Below are the maximum zone-centre phonon frequency without LO shift, maximum atomic spin moment, elastic constant C11 and elastic constant C13 of 10 crystals of space group R-3. They come from PBEsol calculations in the unnamed code.

| crystal | max. phonon at Γ, no LO shift (cm⁻¹) | max. spin moment of an atom (μB) | C11 (GPa) | C13 (GPa) |
|---|---|---|---|---|
| La2CoCuO6 | 604.5 | 0.85 | 251.28 | 130 |
| La2MnCoO6 | 611.3 | 2.62 | 246.00 | 128 |
| La2MnCdO6 | 661.0 | 2.51 | 236.30 | 91 |
| Ba2SrRuO6 | 727.7 | 1.06 | 140.35 | 84 |
| Sr2LaRuO6 | 713.5 | 1.51 | 217.00 | 80 |
| Ca2LaRuO6 | 695.1 | 1.50 | 235.57 | 74 |
| MnCoC2O6 | 1369.8 | 4.07 | 222.19 | 74 |
| MnCoF6 | 556.0 | 2.57 | 66.45 | 27 |
| Ba2SrRuSe6 | 220.7 | 1.08 | 70.64 | 26 |
| MnFeF6 | 524.8 | 3.63 | 49.25 | 7 |

Crystals with a higher elastic constant C11 tend to have a higher elastic constant C13. Compare Ca2LaRuO6 with Ba2SrRuO6. The elastic constant C11 of Ca2LaRuO6 is higher, at 235.57 GPa against 140.35 GPa. But its elastic constant C13 is lower, at 74 GPa against 84 GPa. On average, the elastic constant C13 is 94 GPa for the 7 crystals that contain oxygen. For the rest, it is 20 GPa. The elastic constant C13 ranges from 7 GPa for MnFeF6 to 130 GPa for La2CoCuO6.